## Table of electron affinity, ionisation energy and band gap for films with (100) faces that contain oxygen

Below you will find 11 films with (100) faces that contain oxygen, each with its electron affinity, ionisation energy and band gap as calculated in VASP 6.6.1 with HSE06. The crystal structures themselves had been relaxed beforehand with a different method, PBEsol.

| crystal | crystal structure | film | electron affinity (eV) | ionisation energy (eV) | band gap (eV) |
|---|---|---|---|---|---|
| ZrTiO4(100) | I-4m2 | 3.9 Å | 2.9 | 8.24 | 5.35 |
| SnO2(100) | rutile | 4.8 Å | 5.9 | 9.21 | 3.29 |
| LaZnSbO(100) | – | 8 Å, Sb at the surface | 2.1 | 3.30 | 1.23 |
| HfWO4(100) | P2_1 | 9.8 Å | 4.2 | 5.02 | 0.86 |
| ZrO2(100) | P4_2/nmc | 7.2 Å | 1.8 | 6.90 | 5.09 |
| ZrHfO4(100) | P2_1 | 10.1 Å | 3.2 | 8.08 | 4.89 |
| La2Zn2SbPO2(100) | – | 8 Å, P at the surface | 1.7 | 3.09 | 1.41 |
| Ca4P2O(100) | I4/mmm | 11.1 Å | 2.5 | 3.18 | 0.67 |
| SiO2(100) | P4_12_12 | 7.5 Å | 1.9 | 9.37 | 7.43 |
| Sn5S2O8(100) | – | 12 Å, S at the surface | 5.9 | 6.58 | 0.66 |
| TiO2(100) | P4_2/mnm | 6.9 Å | 5.2 | 8.87 | 3.68 |

The band gap is largest for SiO2(100) (7.43 eV) and smallest for Sn5S2O8(100) (0.66 eV). As a rough guide, the crystals whose ionisation energy is higher are mostly also the ones whose band gap is larger. An example that does not fit is Sn5S2O8(100), whose ionisation energy of 6.58 eV is higher than the 3.09 eV of La2Zn2SbPO2(100), while its band gap, at 0.66 eV, is smaller than the 1.41 eV of La2Zn2SbPO2(100). Averaged over the 3 crystals that contain zirconium, the band gap is 5.11 eV. For the remaining crystals the mean is 2.40 eV.